The outward shift of the neighbours and maximum shift of a host atom of 10 point defects in crystals that contain tantalum have been calculated with PBEsol, using VASP. The results are collected in the following table.

```
crystal    crystal structure                                                                        defect  mean outward shift of neighbours (Å)  max. shift of a host atom (Å)
K3Ta2NbO9             P4/mmm                                                  Ta vacancy, cell of 29 atoms                                 0.077                          0.131
TaW2C3                 P-6m2                                            Ta-on-W antisite, cell of 24 atoms                                 0.031                          0.035
TaNb3P4                   Cm                             Ta-on-Nb antisite (site 2 of 3), cell of 24 atoms                                 0.000                          0.004
K2TaNbO6              P4/mmm                                    O vacancy (next to 2 Ta), cell of 29 atoms                                 0.137                          0.138
TaFeSb                 I-4m2  Ta-on-Fe antisite, −0.5% biaxial strain in the (001) plane, cell of 24 atoms                                 0.107                          0.137
TaWMo2               Heusler                                           Mo-on-Ta antisite, cell of 32 atoms                                -0.020                          0.020
Ta2C               CdI2 type                                                   C vacancy, cell of 26 atoms                                 0.034                          0.036
TiTaAl6                 Cmmm                                           Ti-on-Ta antisite, cell of 32 atoms                                -0.009                          0.018
Ta2Nb3N5               P-6m2                                    Nb vacancy (site 2 of 2), cell of 39 atoms                                 0.077                          0.156
TaNb3N4                 Pmm2                           N vacancy (next to 5 Nb and 1 Ta), cell of 31 atoms                                 0.011                          0.020
```

- The largest maximum shift of a host atom in the table is found for the Nb vacancy in Ta2Nb3N5 (0.156 Å), the smallest for the Ta-on-Nb antisite in TaNb3P4 (0.004 Å).
- Crystals with a larger outward shift of the neighbours tend to have a larger maximum shift of a host atom as well.
- This tendency is not followed by the Ta-on-Nb antisite in TaNb3P4 and the Mo-on-Ta antisite in TaWMo2. Although the Ta-on-Nb antisite in TaNb3P4 has the larger outward shift of the neighbours (0.000 Å, compared with -0.020 Å for the Mo-on-Ta antisite in TaWMo2), its maximum shift of a host atom of 0.004 Å is smaller than the 0.020 Å of the Mo-on-Ta antisite in TaWMo2.